The change in volume per atom and distance to the site's neighbours of 14 point defects in crystals that contain gallium are listed in the table below. All values were calculated at the MACE-MPA-0 level with MACE.

| crystal | crystal structure | defect | change in volume (%) | mean distance to neighbours (Å) |
|---|---|---|---|---|
| LiGa2Pd | Heusler | Pb-doped, cell of 32 atoms | 3.272 | 2.82 |
| Ga2In4Sb3P3 | Pmm2 | 12.5% Cd | -0.237 | 2.80 |
| AlGaIn2Sb3As | Cm | Hg-doped, cell of 32 atoms | -0.124 | 2.77 |
| Ga4As3N | Cm | 16.7% Ge | -0.095 | 2.48 |
| LaGaO3 | R-3c | 4.17% P | 3.924 | 2.22 |
| Sc2Ga5InN8 | P-42m | Pb-doped, cell of 32 atoms | 1.909 | 2.22 |
| Ga4In2As3N3 | P3m1 | 16.7% C | -0.159 | 2.20 |
| AlGa2In3N6 | P3m1 | Sn-doped, cell of 36 atoms | 1.442 | 2.12 |
| AlGa2N3 | P3m1 | O-doped, +4.5% biaxial strain in the (0001) plane, cell of 24 atoms | 0.411 | 2.09 |
| AlGa5N6 | P3m1 | 5.56% O | 0.624 | 2.06 |
| GaB2P3 | I-4m2 | Ge-doped, cell of 30 atoms | 0.865 | 2.04 |
| Ga2InN3 | P3m1 | C-doped, cell of 36 atoms | 0.426 | 2.01 |
| AlGaPN | R3m | 25% Mg | -1.398 | 2.00 |
| AlGa3In2N6 | P3m1 | C-doped, cell of 36 atoms | 0.509 | 2.00 |

The largest change in volume per atom in the table is found for LaGaO3 with 4.17% P (3.924 %), and the smallest for AlGaPN with 25% Mg (-1.398 %). No consistent trend linking the change in volume per atom to the distance to the site's neighbours can be identified from the values listed. Although LaGaO3 with 4.17% P and Ga4In2As3N3 with 16.7% C have nearly equal values of the distance to the site's neighbours, 2.22 Å and 2.20 Å, the change in volume per atom is 3.924 % for LaGaO3 with 4.17% P and -0.159 % for Ga4In2As3N3 with 16.7% C. Averaged over the 3 crystals that contain phosphorus, the change in volume per atom is -0.257 %. For the rest of the table, the average is 1.104 %.